The table below lists the bulk modulus, mean nearest-neighbour distance and Poisson's ratio of 13 crystals of space group R32. All values were calculated with PBEsol in VASP.

```
crystal     bulk modulus (GPa)  mean nearest-neighbour distance (Å)  Poisson's ratio
TaMo2N3                    371                                2.180            0.267
Ta2MoN3                    367                                2.194            0.253
W5Mo3                      302                                2.585            0.315
W3P2N                      284                                2.333            0.345
AlFeO3                     213                                1.884            0.289
MgHfO3                     166                                2.044            0.298
LiTa2AgO6                  165                                2.026            0.309
LuYO3                      154                                2.200            0.307
AlGaS3                      99                                2.379            0.306
Zr2CdHgS6                   88                                2.486            0.364
AlGaSe3                     76                                2.526            0.322
Mg6P3BrCl2                  49                                2.585            0.346
Mg6As2PBr3                  44                                2.657            0.364
```

- Of all crystals in the table, TaMo2N3 has the highest bulk modulus, at 371 GPa, and Mg6As2PBr3 the lowest, at 44 GPa.
- Crystals with a higher bulk modulus tend to have a lower Poisson's ratio.
- W3P2N and AlGaS3 go against this tendency: W3P2N has the higher bulk modulus (284 GPa against 99 GPa), yet its Poisson's ratio is higher, 0.345 against 0.306.
- A mean bulk modulus of 347 GPa is found for the 3 crystals that contain molybdenum, compared with 134 GPa for all others.